This section collects minimum direct gaps for 7 crystals of space group P-4 that contain oxygen. The values are results of PBEsol calculations carried out with GPAW. Only the mean atomic mass is not a calculated quantity here. It is fixed by the formula.

| crystal | mean atomic mass (u) | minimum direct gap (eV) |
|---|---|---|
| TaNb2BiO10 | 52.6 | 0.9 |
| TaNb2AsO10 | 43.0 | 3.1 |
| TaNb2VO10 | 41.3 | 2.1 |
| TaNb2PO10 | 39.8 | 2.8 |
| Ti3SnO8 | 32.5 | 3.7 |
| Si3SnO8 | 27.6 | 4.1 |
| TiSi3O8 | 21.7 | 4.3 |

The minimum direct gap ranges from 0.9 eV for TaNb2BiO10 to 4.3 eV for TiSi3O8. When the crystals are compared pairwise, the one with the higher mean atomic mass mostly has the smaller minimum direct gap. An exception is found in TaNb2AsO10 and TaNb2VO10. The mean atomic mass is 43.0 u for TaNb2AsO10 and 41.3 u for TaNb2VO10, so TaNb2AsO10 has the higher mean atomic mass, while its minimum direct gap, 3.1 eV, is larger than that of TaNb2VO10, 2.1 eV. Averaged over the 4 crystals that contain niobium, the minimum direct gap is 2.2 eV. For the remaining crystals the average is 4.0 eV.